Calculated volume per atom, Debye temperature and elastic constant C44 across crystals of space group Pm-3m

The table below lists volume per atom, Debye temperature and elastic constant C44 for 12 crystals of space group Pm-3m, all calculated with MACE-MPA-0 in MACE 0.3.16.

```
crystal  volume per atom (Å³)  elastic Debye temperature (K)  C44 (GPa)
ZnFe3N                   10.7                            486       78.7
Te                       32.6                            131        5.1
Ca3AsN                   21.6                            448       46.1
Ba4Se3O                  34.1                            230       20.3
TiIn3N4                  12.4                            473       98.0
ZnCo3C                   10.4                            512       74.2
Ti4O                     13.8                            449       76.9
La3ScN                   27.6                            250       36.5
HfTi3N4                  10.2                            672      121.0
Mg3CuO4                   9.6                            739      111.8
Sc4O                     19.0                            449       71.2
Ba3GeO                   31.4                            214       18.6
```

The volume per atom and the Debye temperature tend to move in opposite directions: where the volume per atom is larger, the Debye temperature is mostly lower. The tendency does not hold for Ba4Se3O compared with Te. Although the volume per atom of Ba4Se3O is larger, at 34.1 Å³ against 32.6 Å³, its Debye temperature of 230 K is higher than the 131 K of Te. For the volume per atom, the extremes are Ba4Se3O (34.1 Å³) and Mg3CuO4 (9.6 Å³). Averaged over the 3 crystals that contain titanium, the volume per atom is 12.1 Å³, compared with 21.9 Å³ for the rest.